**Table of minimum optical phonon frequency and density for crystals of space group R-3m**

Here we give the minimum optical phonon frequency and density of 9 crystals of space group R-3m. The values come from MACE-MPA-0+D3(BJ) calculations in MACE. Note one point about the mean atomic mass. It is taken from the formula, not calculated.

```json
[
  {"crystal": "NaCrO2", "min. optical phonon at Γ (cm⁻¹)": 181.8, "mean atomic mass (u)": 26.7, "density (g/cm³)": 4.195},
  {"crystal": "NaCoO2", "min. optical phonon at Γ (cm⁻¹)": 175.3, "mean atomic mass (u)": 28.5, "density (g/cm³)": 4.918},
  {"crystal": "LiInO2", "min. optical phonon at Γ (cm⁻¹)": 122.0, "mean atomic mass (u)": 38.4, "density (g/cm³)": 5.852},
  {"crystal": "YAl2CNO", "min. optical phonon at Γ (cm⁻¹)": 90.2, "mean atomic mass (u)": 30.8, "density (g/cm³)": 4.232},
  {"crystal": "NaTlSe2", "min. optical phonon at Γ (cm⁻¹)": 68.1, "mean atomic mass (u)": 96.3, "density (g/cm³)": 6.491},
  {"crystal": "La2GeBr2", "min. optical phonon at Γ (cm⁻¹)": 57.6, "mean atomic mass (u)": 102.1, "density (g/cm³)": 4.982},
  {"crystal": "Bi2Te3", "min. optical phonon at Γ (cm⁻¹)": 43.0, "mean atomic mass (u)": 160.2, "density (g/cm³)": 7.849},
  {"crystal": "Bi2Se3", "min. optical phonon at Γ (cm⁻¹)": 42.5, "mean atomic mass (u)": 131.0, "density (g/cm³)": 7.689},
  {"crystal": "Zr4BiSb3O14", "min. optical phonon at Γ (cm⁻¹)": -240.3, "mean atomic mass (u)": 52.9, "density (g/cm³)": 6.349}
]
```

Of all crystals here, NaCrO2 has the highest minimum optical phonon frequency. Its value is 181.8 cm⁻¹. The lowest minimum optical phonon frequency belongs to Zr4BiSb3O14, with -240.3 cm⁻¹. In most cases, a crystal with a higher mean atomic mass has a lower minimum optical phonon frequency. This is a tendency, not a law. Among the departures from this tendency is La2GeBr2. Its mean atomic mass of 102.1 u exceeds the 52.9 u of Zr4BiSb3O14, whereas its minimum optical phonon frequency (57.6 cm⁻¹) is higher than the -240.3 cm⁻¹ found for Zr4BiSb3O14. Of the crystals here, 3 contain bismuth. For them the mean minimum optical phonon frequency is -51.6 cm⁻¹, against 115.8 cm⁻¹ for the others. A negative value in this table marks an imaginary phonon frequency. An imaginary frequency means that the structure is not stable in this form.